## Point defects in crystals that contain germanium, calculated defect formation energy and maximum shift of a host atom

Values of defect formation energy and maximum shift of a host atom for 11 point defects in crystals that contain germanium follow. They were calculated with PBE in VASP 6.6.1.

```
crystal     crystal structure                                              defect  defect formation energy (eV)  max. shift of a host atom (Å)
GeSn2C                  P-4m2                  C-on-Ge antisite, cell of 32 atoms                         1.377                            0.3
GeSn                     P3m1         Sn vacancy (next to 4 Ge), cell of 31 atoms                         1.672                            2.4
In6PtGe2O9              Fm-3m          O vacancy (14-fold site), cell of 35 atoms                         3.811                            0.1
Si2GeC                   P3m1   C-on-Si antisite (next to 4 Ge), cell of 32 atoms                         0.528                            0.3
Si2Ge3Sn                 P3m1          Si vacancy (site 2 of 2), cell of 23 atoms                         2.046                            0.4
SrSc2HfGe2               I4mm                 Sc-on-Sr antisite, cell of 30 atoms                        -0.566                            0.3
SiGe5N8                 F-43m                    O interstitial, cell of 29 atoms                         1.343                            0.5
W3MoSi7Ge                Amm2  Mo-on-W antisite (next to 10 Si), cell of 24 atoms                        -0.475                            0.0
La3AgGeS7                P6_3           S vacancy (site 3 of 3), cell of 23 atoms                         1.572                            0.4
Pd6Si2Ge                   P3          Si vacancy (site 1 of 2), cell of 26 atoms                         2.617                            0.3
SiGe3O8                  Immm           O vacancy (site 3 of 3), cell of 35 atoms                         4.285                            0.1
```

The O vacancy in SiGe3O8 has the highest defect formation energy (4.285 eV), the Sc-on-Sr antisite in SrSc2HfGe2 the lowest defect formation energy (-0.566 eV). Here the maximum shift of a host atom says little about the defect formation energy. Defect energies are for neutral defects, with atoms exchanged with the pure elements.